# Computed longitudinal speed of sound and Young's modulus of selected crystals of three elements

The longitudinal speed of sound and Young's modulus given here for 13 crystals of three elements are calculated values (PBEsol, VASP).

```
crystal   structure  longitudinal speed of sound (km/s)  Young's modulus (GPa)
Cu4IBr3       P-43m                                3.56                  38.13
Y2CuIr       P4/mmm                                4.27                 113.68
Ga2InN3        Immm                                6.86                 302.24
ZnAl2Te4      P-42m                                3.66                  54.83
Cd2HgTe3       P3m1                                3.03                  36.74
BeHg3S4       P-43m                                3.76                  61.87
Ga6AsN5        P31m                                6.67                 219.52
YNbO4          P2_1                                6.63                 202.52
ScZrRu2      P4/mmm                                5.83                 213.48
Sc2TiB6        R-3m                               11.39                 503.19
YGaO3          Pnma                                7.00                 225.91
Al4As3P       Pm-3m                                5.63                  86.09
LaSc3P4       Pm-3m                                6.38                 138.58
```

The Young's modulus tends to increase with the longitudinal speed of sound: crystals whose longitudinal speed of sound is higher mostly have a higher Young's modulus. Although the longitudinal speed of sound of YNbO4 (6.63 km/s) is higher than that of ScZrRu2 (5.83 km/s), the Young's modulus of YNbO4 (202.52 GPa) is lower than that of ScZrRu2 (213.48 GPa).